# The formation energy and density of states near the Fermi level of crystals that contain copper

The formation energy and density of states near the Fermi level of 15 crystals that contain copper are shown below. They were computed with SIESTA 5.4.2 at the PBEsol level. The column for mean atomic mass is taken from the formula of each crystal. It is not a calculated result.

| crystal | structure | formation energy (eV/atom) | DOS within 0.2 eV of the Fermi level (states/eV per atom) | mean atomic mass (u) |
|---|---|---|---|---|
| Ni3Cu3Sn2 | Pmm2 | -0.0743 | 0.531 | 75.52 |
| MgCuNCl | I-4m2 | -0.3749 | 0.634 | 34.33 |
| Cu2Au2BiSb | I4mm | 0.0501 | 0.403 | 141.96 |
| NiCuPdSn | Pmmm | -0.2090 | 0.437 | 86.84 |
| Co5NiCu2 | P4/mmm | 0.1007 | 1.102 | 60.06 |
| Mn2FeCu4Pt | Pmm2 | 0.0424 | 0.577 | 76.87 |
| Cu2AuSn | Cmcm | -0.0301 | 0.271 | 110.69 |
| Cu2GeTe2S | P3m1 | -0.0103 | 0.581 | 81.16 |
| Cd2CuGeO4 | Cm | -0.9038 | 0.316 | 53.12 |
| LiLaCu4Ge4 | P4mm | -0.2321 | 0.432 | 69.06 |
| Cu2Rh | I4/mmm | 0.0935 | 1.034 | 76.67 |
| CuAu3Sn4 | P2/m | -0.0925 | 0.330 | 141.16 |
| AlCuSO | R3m | -1.1249 | 0.095 | 34.65 |
| NiCu | R-3m | 0.0191 | 0.866 | 61.12 |
| Mg3CuO4 | Pm-3m | -2.2852 | 0.166 | 25.06 |

The table shows a tendency. The higher the density of states near the Fermi level, the higher the formation energy, in most cases. The tendency does not hold for MgCuNCl and Cu2Au2BiSb. The density of states near the Fermi level of MgCuNCl is higher: 0.634 states/eV per atom against 0.403 states/eV per atom. But its formation energy is lower: -0.3749 eV/atom against 0.0501 eV/atom. The mean density of states near the Fermi level is 0.192 states/eV per atom for the 3 crystals that contain oxygen. It is 0.600 states/eV per atom for the rest. Among these crystals, the density of states near the Fermi level is highest for Co5NiCu2 and lowest for AlCuSO. The values are 1.102 states/eV per atom and 0.095 states/eV per atom.